The table lists the transverse speed of sound and lattice parameter c of 10 crystals of space group C2/m that contain oxygen. All values were calculated with LDA in the unnamed plane-wave code.

```
crystal     transverse speed of sound (km/s)   c (Å)
Ca2HfSnO6                              3.742  5.5584
V2Mn2O7                                3.346  4.9684
V2Cd2O7                                2.417  4.9667
HfCd2SnO6                              2.647  5.4236
NaCrO2                                 4.347  5.5074
LiCrO2                                 4.358  5.0089
LaScO3                                 2.823  6.6793
Ga3InCu4O8                             2.959  5.2533
HfSnPb2O6                              2.757  5.7665
CrAuO2                                 2.345  6.3716
```

Knowing the lattice parameter c of a crystal here says little about its transverse speed of sound. Of all crystals here, LiCrO2 has the highest transverse speed of sound, with 4.358 km/s. At the other end is CrAuO2, with 2.345 km/s.